The band gap and effective hole mass in the following table are calculated values. They were obtained with LDA in GPAW 26.7.0 for 9 crystals of space group P-43m.

| crystal | band gap (eV) | hole mass (mₑ) |
|---|---|---|
| Mg3PbSe4 | 1.2 | 0.663 |
| GaB3As4 | 0.4 | 0.206 |
| Ga3AlAs4 | 0.8 | 0.117 |
| Ca4SiI4 | 0.5 | 0.510 |
| AlGa3Sb4 | 0.4 | 0.067 |
| Al3GaSb4 | 0.5 | 0.142 |
| GaAl3As4 | 1.1 | 0.199 |
| GaAl3N4 | 3.4 | 0.986 |
| ZrHf3O8 | 4.3 | 1.286 |

If you compare the effective hole mass and the band gap column, you will see that a larger effective hole mass mostly goes with a larger band gap. GaB3As4 and Ga3AlAs4 go against this tendency. The effective hole mass is 0.206 mₑ for GaB3As4 and 0.117 mₑ for Ga3AlAs4, so it is larger for GaB3As4, but the band gap of GaB3As4 is smaller: 0.4 eV compared with 0.8 eV.

Band gaps calculated with LDA are usually smaller than measured ones.